## Density of states near the Fermi level, distance to the site's neighbours and change in volume per atom across point defects in crystals that contain silicon

The table below lists the density of states near the Fermi level, distance to the site's neighbours and change in volume per atom of 14 point defects in crystals that contain silicon, all calculated with PBEsol in GPAW 26.7.0.

| crystal | crystal structure | defect | DOS within 0.4 eV of the Fermi level (states/eV per atom) | mean distance to neighbours (Å) | change in volume (%) |
|---|---|---|---|---|---|
| Ta5Si3 | I4/mcm | 16.7% Sb | 0.440 | 2.7121 | 3.745 |
| HfTi3Si4 | Pm | 25% Al | 0.497 | 2.6515 | 3.267 |
| Si5Ge6Pb | P3m1 | 6.67% Bi | 0.170 | 2.7415 | 2.682 |
| Si2GeSn | P3m1 | 12.5% In | 0.174 | 2.6624 | 2.526 |
| NbSiC2 | P6_3mc | Ga-doped, cell of 32 atoms | 0.373 | 2.0657 | 1.226 |
| PdPtSi2 | P2_1/m | 25% Al, −2% biaxial strain in the (100) plane | 0.220 | 2.5966 | 0.500 |
| ZrTiSi2 | Pmn2_1 | 6.25% Ge | 0.365 | 2.6648 | 0.427 |
| Si3GeSnC3 | P3m1 | 8.33% N | 0.210 | 2.0837 | 0.334 |
| MnFePdSi | F-43m | 25% Pt | 0.490 | 2.5336 | 0.326 |
| Pd6SiGe2 | P-6 | 25% Ga | 0.270 | 2.4455 | 0.058 |
| SiGe2C | P3m1 | Mg-doped, cell of 36 atoms | 0.191 | 2.0238 | -0.645 |
| Si3Ge2C | Imm2 | 10% P | 0.113 | 2.3247 | -0.920 |
| Si4GeC | P3m1 | Al-doped, cell of 24 atoms | 0.162 | 1.9722 | -0.954 |
| SiGe2Sn | R3m | Al-doped, cell of 28 atoms | 0.122 | 2.4572 | -1.611 |

Of the crystals listed, Si5Ge6Pb with 6.67% Bi has the largest distance to the site's neighbours, at 2.7415 Å, whilst Al-doped Si4GeC has the smallest, at 1.9722 Å. Distance to the site's neighbours and change in volume per atom broadly go together here: a larger distance to the site's neighbours usually comes with a larger change in volume per atom. It does not hold for MnFePdSi with 25% Pt against Ga-doped NbSiC2: distance to the site's neighbours 2.5336 Å against 2.0657 Å, but change in volume per atom 0.326 % against 1.226 %, so the change in volume per atom of MnFePdSi with 25% Pt is smaller. Al-doped SiGe2Sn and Si3GeSnC3 with 8.33% N also break the pattern. Although Al-doped SiGe2Sn has a larger distance to the site's neighbours than Si3GeSnC3 with 8.33% N (2.4572 Å and 2.0837 Å respectively), its change in volume per atom is smaller: -1.611 %, compared with 0.334 %. Mean distance to the site's neighbours: 2.0940 Å for the 5 crystals that contain carbon, 2.6072 Å for all the others.